## Table of lattice parameter a and formation energy for crystals of space group P6_3/mmc that contain phosphorus

The table lists the lattice parameter a and formation energy of 12 crystals of space group P6_3/mmc that contain phosphorus, calculated with MACE-MPA-0 in MACE 0.3.16.

| crystal | a (Å) | formation energy (eV/atom) |
|---|---|---|
| Ru2P3 | 3.62 | -0.17 |
| Nb2PC | 3.27 | -0.80 |
| Li2AgP | 4.36 | -0.50 |
| HfP | 3.63 | -1.27 |
| SrCuP | 4.08 | -0.83 |
| ZrP | 3.67 | -1.38 |
| Na3P | 4.95 | -0.35 |
| VCoP2 | 3.17 | -0.63 |
| Li2AuP | 4.31 | -0.57 |
| WP2 | 3.28 | -0.37 |
| BaAl2P2 | 3.94 | -0.66 |
| CrP | 3.93 | -0.12 |

There is no clear link between lattice parameter a and formation energy here. The lattice parameter a of BaAl2P2 and of CrP is almost equal, 3.94 Å and 3.93 Å, yet the formation energy differs clearly, -0.66 eV/atom against -0.12 eV/atom.